# Crystals that contain copper and their calculated density and mean nearest-neighbour distance

Calculated values of the density and mean nearest-neighbour distance are reported for 9 crystals that contain copper. VASP was used throughout, with PBE as the method.

```
crystal       structure  density (g/cm³)  mean nearest-neighbour distance (Å)
CuBr        zinc blende            5.077                                 2.48
CuPdSnBi           Pmm2            9.591                                 2.73
LiMn2CuO4           P-1            4.229                                 1.85
AlCo2Cu2         I4/mmm            7.753                                 2.46
ZnBe2Al2Cu           Pm            4.067                                 2.31
CuAgAu             I4mm           12.793                                 2.71
CoNiCu4Sn2         C2/m            9.106                                 2.57
InCuSeS             R3m            5.112                                 2.45
Cu2Ir            I4/mmm           13.606                                 2.60
```

The smallest mean nearest-neighbour distance is obtained for LiMn2CuO4, with 1.85 Å, and the largest for CuPdSnBi, with 2.73 Å. A higher density is generally accompanied by a larger mean nearest-neighbour distance, although the trend is not strict. Contrary to this tendency, Cu2Ir has a higher density than CuPdSnBi (13.606 g/cm³ against 9.591 g/cm³), while its mean nearest-neighbour distance is smaller (2.60 Å against 2.73 Å).